### Crystals of two elements: maximum zone-centre phonon frequency without LO shift, mean nearest-neighbour distance and formation energy

For 13 crystals of two elements I computed the maximum zone-centre phonon frequency without LO shift, mean nearest-neighbour distance and formation energy with PET-MAD-S 1.6 in UPET 0.3.1, and the results are collected in the table below.

| crystal | max. phonon at Γ, no LO shift (cm⁻¹) | mean nearest-neighbour distance (Å) | formation energy (eV/atom) |
|---|---|---|---|
| MoC (WC type) | 542 | 2.195 | -0.195 |
| Hf8C5 (R-3m) | 639 | 2.267 | -0.890 |
| Si3Ge (P3m1) | 491 | 2.371 | 0.012 |
| Nb2S5 (Cmmm) | 386 | 2.380 | -0.758 |
| SiGe3 (P6_3mc) | 392 | 2.415 | 0.013 |
| IrSi (P2_13) | 332 | 2.436 | -0.624 |
| Ge7Pb (P3m1) | 275 | 2.500 | 0.113 |
| Ge4Sn (I-4m2) | 270 | 2.531 | 0.033 |
| Au3Se2 (P-42_1m) | 191 | 2.611 | 0.153 |
| TiAl3 (I4/mmm) | 345 | 2.706 | -0.441 |
| HfRu (CsCl type) | 157 | 2.805 | -0.876 |
| Mg5Cd3 (Pmm2) | 274 | 3.026 | -0.059 |
| LaBi2 (Cmce) | 111 | 3.212 | -0.868 |

There is no obvious connection between the maximum zone-centre phonon frequency without LO shift and the formation energy across these crystals.